**Calculated density and mean nearest-neighbour distance for crystals of space group I4/mmm**

Calculated density and mean nearest-neighbour distance of 14 crystals of space group I4/mmm are collected in the table. All values were obtained with SevenNet-l3i5 in SevenNet.

```
crystal	density (g/cm³)	mean nearest-neighbour distance (Å)
Ti2N2O	3.227	1.90
Tl2Cd2CuO6	8.514	2.09
SrCaTi4Pb2O12	6.273	2.12
K4TaBiSb2O12	5.984	2.18
Y2Sc2InN5	5.660	2.29
Co3NiSi8	4.952	2.32
HfNi2Si2	8.560	2.39
BaFe2P2	5.706	2.43
LaCo2As2	7.755	2.52
EuNi2As2	8.127	2.54
Ti2Co	5.904	2.60
Na5Br4Cl	2.923	2.93
Hf2Hg	14.065	3.08
MgIn3	5.943	3.23
```

Ordering the crystals by mean nearest-neighbour distance does not produce a recognizable trend in the density. Hf2Hg has the highest density in the table, and Na5Br4Cl has the lowest density.